### Table of volume per atom, net spin moment per atom and formation energy for crystals of three elements

Scope: 9 crystals of three elements. Quantities: volume per atom, net spin moment per atom and formation energy. Method: PBE+U, run in VASP.

```
crystal   structure  volume per atom (Å³)  net moment per atom (μB)  formation energy (eV/atom)
Ni4GeO7        P6_3                 10.47                     0.000                      -1.333
EuAu5Si3       Cmcm                 20.17                     0.000                      -0.261
V2In3O9        P2_1                 12.71                     0.071                      -2.100
GdFe4Ge2       Pnnm                 15.05                     0.173                      -0.300
EuCo5As3       Cmcm                 14.73                     0.638                      -0.402
Cr2SnO5      Cmc2_1                 13.51                     0.750                      -2.010
EuSb2S4        Pnma                 24.66                     1.000                      -1.050
Mn2Cr2O7       Fdd2                 12.59                     1.091                      -1.905
Gd2Ga7Fe       P4mm                 19.16                     1.277                      -0.370
```

The data give no clear link between the net spin moment per atom and the volume per atom.